# The outward shift of the neighbours and gap between filled and empty levels of point defects in crystals that contain silicon

The table covers 17 point defects in crystals that contain silicon. For each one it lists the outward shift of the neighbours and gap between filled and empty levels, as calculated in VASP with PBE.

```
crystal       crystal structure                                             defect  mean outward shift of neighbours (Å)  gap between filled and empty levels (eV)
Mg2SiGeN4                    Pc   Ge-on-N antisite (site 2 of 4), cell of 32 atoms                                 0.362                                     0.495
SiSnC2                     P3m1         Si vacancy (site 1 of 2), cell of 31 atoms                                 0.290                                     0.000
Mg4ZrSi2SnN8                 P1  Sn-on-Si antisite (site 2 of 2), cell of 32 atoms                                 0.263                                     2.192
ZnSiO3                      R32          O vacancy (2-fold site), cell of 39 atoms                                 0.192                                     2.048
Si3N4                    P6_3/m                       Si vacancy, cell of 27 atoms                                 0.132                                     0.000
SiS2                      I-42d                 S-on-Si antisite, cell of 24 atoms                                 0.128                                     1.003
SiGe2SnO8                  Pmmm  Sn-on-Ge antisite (site 2 of 2), cell of 36 atoms                                 0.106                                     1.377
SiC                        P3m1          C vacancy (site 5 of 5), cell of 39 atoms                                 0.032                                     0.223
Si2Ge3SnN8                   Pm         Ge vacancy (site 1 of 3), cell of 27 atoms                                −0.005                                     0.030
HfPtSi                     Pnma                Si-on-Pt antisite, cell of 24 atoms                                −0.015                                     0.000
Co4Si3Ge                     R3                Co-on-Ge antisite, cell of 32 atoms                                −0.029                                     0.000
Zn2SiGeN4                    Pc          N vacancy (site 2 of 4), cell of 31 atoms                                −0.038                                     0.167
Si3Ge3N8                    P-6         N vacancy (next to 3 Si), cell of 27 atoms                                −0.070                                     0.000
Si4SnC5                     R3m          C vacancy (site 5 of 5), cell of 29 atoms                                −0.097                                     0.000
SiGeO4                       Pc                Si-on-Ge antisite, cell of 24 atoms                                −0.129                                     4.243
Hf2SiGeO8                   I-4         O vacancy (next to 1 Si), cell of 23 atoms                                −0.208                                     2.341
TiSi2O6                    C222                       Si vacancy, cell of 35 atoms                                −0.292                                     2.475
```

In this table there is no clear relation between outward shift of the neighbours and gap between filled and empty levels. Averaged over the 5 crystals that contain oxygen, the gap between filled and empty levels is 2.497 eV, compared with 0.343 eV for the remaining ones.